Below are the distance to the site's neighbours, substitution energy and change in volume per atom of 18 molybdenum-doped crystals that contain carbon. All values were calculated with MACE-MPA-0 in MACE.

```
crystal	crystal structure	defect	mean distance to neighbours (Å)	substitution energy (eV)	change in volume (%)
SiC	P3m1	Mo-doped, cell of 40 atoms	2.007	3.30	1.27
Ti3NbCN3	R3m	Mo-doped, cell of 32 atoms	2.173	2.94	0.32
HfTi3CN3	R3m	Mo-doped, +4.5% biaxial strain in the (0001) plane, cell of 32 atoms	2.238	2.81	-0.09
HfNbCN	R3m	Mo-doped, cell of 28 atoms	2.258	2.49	-0.76
ZrHf2CN2	P3m1	Mo-doped, cell of 24 atoms	2.294	2.42	-0.97
ZrHf3C4	R-3m	Mo-doped, cell of 32 atoms	2.282	2.29	-1.33
Zr5C3N2	R-3m	Mo-doped, cell of 30 atoms	2.297	2.27	-1.27
Ti5CN4	I4/m	Mo-doped, cell of 30 atoms	2.160	2.21	0.22
TaSi3C4	P3m1	Mo-doped, cell of 32 atoms	2.030	2.05	1.27
HfTi2CN2	P-3m1	Mo-doped, cell of 24 atoms	2.212	2.01	0.23
Ti3WC4	R-3m	Mo-doped, cell of 32 atoms	2.164	1.41	0.03
TaC	rock salt	Mo-doped, cell of 32 atoms	2.237	1.23	-0.25
HfTaNbC3	I4mm	Mo-doped, cell of 30 atoms	2.256	1.15	-0.51
TaNbC2	R-3m	Mo-doped, cell of 28 atoms	2.248	1.13	-0.47
Ti2NbAlC2	P3m1	Mo-doped, cell of 48 atoms	2.228	0.96	-0.44
Nb2VCN2	P-6m2	Mo-doped, cell of 24 atoms	2.155	0.71	0.97
TiCrC2	R-3m	Mo-doped, cell of 28 atoms	2.112	0.19	2.24
TiAl2W3C2	P3m1	Mo-doped, cell of 32 atoms	2.108	-0.36	0.00
```

- Where the change in volume per atom was larger, the distance to the site's neighbours was usually smaller.
- One exception was Mo-doped Ti3NbCN3: its change in volume per atom was larger than that of Mo-doped TiAl2W3C2 (0.32 % against 0.00 %), yet its distance to the site's neighbours was larger (2.173 Å against 2.108 Å).
- The smallest change in volume per atom in the table belonged to Mo-doped ZrHf3C4 (−1.33 %), the largest to Mo-doped TiCrC2 (2.24 %).

All defects were treated as neutral, with energies referred to exchange of atoms with the pure elements.